### Table of calculated effective electron mass and mean nearest-neighbour distance: crystals of space group P-6m2

This table gives calculated values, not measured ones: the effective electron mass and mean nearest-neighbour distance of 13 crystals of space group P-6m2, obtained with PBE+D3(BJ) in VASP.

| crystal | electron mass (mₑ) | mean nearest-neighbour distance (Å) |
|---|---|---|
| AlGa2N3 | 0.217 | 1.83 |
| GaBPN | 0.228 | 1.85 |
| AlB7As8 | 0.385 | 1.98 |
| InBAsN | 0.187 | 2.01 |
| WMo3O8 | 0.651 | 2.04 |
| W3MoO8 | 0.647 | 2.05 |
| Al2PN | 0.130 | 2.11 |
| Al4SeS3 | 0.533 | 2.35 |
| WMo3S8 | 0.590 | 2.40 |
| W3MoSe8 | 0.494 | 2.53 |
| Al2TeSe | 0.448 | 2.55 |
| W2Te3Se | 0.448 | 2.68 |
| ZnPbTe2 | 0.097 | 2.79 |

WMo3O8 has the largest effective electron mass in the table, at 0.651 mₑ, and ZnPbTe2 the smallest, at 0.097 mₑ. In this table, the effective electron mass and the mean nearest-neighbour distance show no clear relation. Averaged over the 4 crystals that contain molybdenum, the effective electron mass is 0.596 mₑ, compared with 0.297 mₑ for the rest.